### Change in volume per atom and maximum gap near the Fermi level of point defects in crystals that contain phosphorus

For 14 point defects in crystals that contain phosphorus, the change in volume per atom and maximum gap near the Fermi level were calculated with PBEsol in VASP, and the results are collected in the table.

\begin{tabular}{lrrrr}
\hline
crystal & crystal structure & defect & change in volume (\%) & max. gap near the Fermi level (eV) \\
\hline
BP & zinc blende & S-doped, cell of 54 atoms & -0.15 & 1.048 \\
AlGaInP3 & P3m1 & Cd-doped, cell of 36 atoms & 0.88 & 1.048 \\
GaP & I-4m2 & 25\% Zn, +1.5\% biaxial strain in the (001) plane & -0.98 & 1.184 \\
Al2GaInP4 & P3m1 & 6.25\% Si & 0.69 & 0.952 \\
Ga3As2P & Pmm2 & S-doped, cell of 24 atoms & 0.61 & 0.500 \\
CrPO4 & Cmcm & 25\% Sn & 4.03 & 0.329 \\
GaIn2P3 & P3m1 & Ge-doped, +0.5\% biaxial strain in the (0001) plane, cell of 24 atoms & -0.90 & 0.476 \\
KAg2PS4 & I-42m & 25\% Mg & -0.62 & 1.183 \\
GaAlP2 & Pm & 25\% Zn & -0.70 & 1.211 \\
Li3PO4 & P-43n & Hg-doped, cell of 32 atoms & 6.81 & 3.238 \\
GaInAsP & Pmm2 & Si-doped, cell of 32 atoms & 0.33 & 0.285 \\
AlIn4P5 & R3m & 5\% Ge & 0.65 & 0.760 \\
GaInP2 & Cm & 12.5\% Sn & 0.68 & 0.813 \\
Ga4As3P & R3m & 16.7\% Te & 4.33 & 0.233 \\
\hline
\end{tabular}

The maximum gap near the Fermi level ranges from 0.233 eV for Ga4As3P with 16.7% Te to 3.238 eV for Hg-doped Li3PO4. There is no obvious connection here between the maximum gap near the Fermi level and the change in volume per atom. On average, the maximum gap near the Fermi level is 0.339 eV for the 3 crystals that contain arsenic and 1.113 eV for the rest.